## Crystals that contain indium: band gap and effective hole mass

For 9 crystals that contain indium, the band gap and effective hole mass were calculated with LDA using GPAW, and the results are given below. Before these calculations, the structures were relaxed with a different method, PBEsol. The mean atomic mass was not calculated with the method above. It follows from the chemical formula.

```
crystal             band gap (eV)  hole mass (mₑ)  mean atomic mass (u)
InAlSb2 (P-4m2)               0.4           0.062                 96.33
Al2In3As4P (Cm)               0.4           0.091                 72.91
AlGaInN3 (P3m1)               0.8           0.587                 42.26
AlInS3 (P6_3/mmc)             1.0           0.764                 47.60
InAlN2 (P-4m2)                1.2           0.353                 42.45
Al3Ga2InAs2P4 (Cm)            1.2           0.259                 50.75
Al3Ga2InP6 (Cm)               1.3           0.330                 43.42
AlGaInP3 (Imm2)               1.4           0.223                 50.74
AlGaIn2O6 (P-6m2)             1.8           1.745                 42.23
```

As a tendency, the mean atomic mass decreases as the effective hole mass increases, so crystals with a larger effective hole mass mostly show a lower mean atomic mass. AlInS3 goes against this tendency: its effective hole mass is larger than that of InAlN2 (0.764 mₑ against 0.353 mₑ), yet its mean atomic mass is higher (47.60 u against 42.45 u). With LDA, calculated band gaps usually fall below the measured values. Whether all of these crystals can be made is not shown by the calculations, and some exist only on paper.